The table lists the mean nearest-neighbour distance and minimum direct gap of 16 crystals that contain oxygen, as calculated with revPBE in SIESTA 5.4.2.

| crystal | structure | mean nearest-neighbour distance (Å) | minimum direct gap (eV) |
|---|---|---|---|
| ZrHf3O8 | P-43m | 2.11 | 4.35 |
| Sr3Hf2O7 | I4/mmm | 2.22 | 3.91 |
| Sr2HfSnO6 | Fm-3m | 2.25 | 3.43 |
| TiO2 | P3_221 | 1.83 | 3.38 |
| TiO2 | P6_222 | 1.83 | 3.38 |
| NaLaHf2O6 | Cmmm | 2.20 | 3.35 |
| TiO2 | C222_1 | 1.82 | 3.22 |
| TiO2 | Pnma | 1.85 | 3.16 |
| ZnWO4 | P2/c | 1.90 | 2.86 |
| Ba2TiSnO6 | Fm-3m | 2.21 | 2.32 |
| ZnO | rock salt | 2.17 | 2.20 |
| SrCaTi2O6 | P4/mmm | 2.12 | 2.04 |
| Li2TiWO6 | P4/m | 2.01 | 1.83 |
| CaTi2SnO6 | P4/mmm | 2.12 | 1.76 |
| GeSnO4 | F-43m | 1.80 | 1.04 |
| Na2O | Pn-3m | 2.21 | 0.69 |

Within this set, the minimum direct gap gives no clear indication of the mean nearest-neighbour distance. TiO2 (P6_222) and NaLaHf2O6 have nearly the same minimum direct gap (3.38 eV and 3.35 eV), but clearly different values of mean nearest-neighbour distance (1.83 Å and 2.20 Å). The largest mean nearest-neighbour distance in the table is found for Sr2HfSnO6 (2.25 Å), the smallest for GeSnO4 (1.80 Å).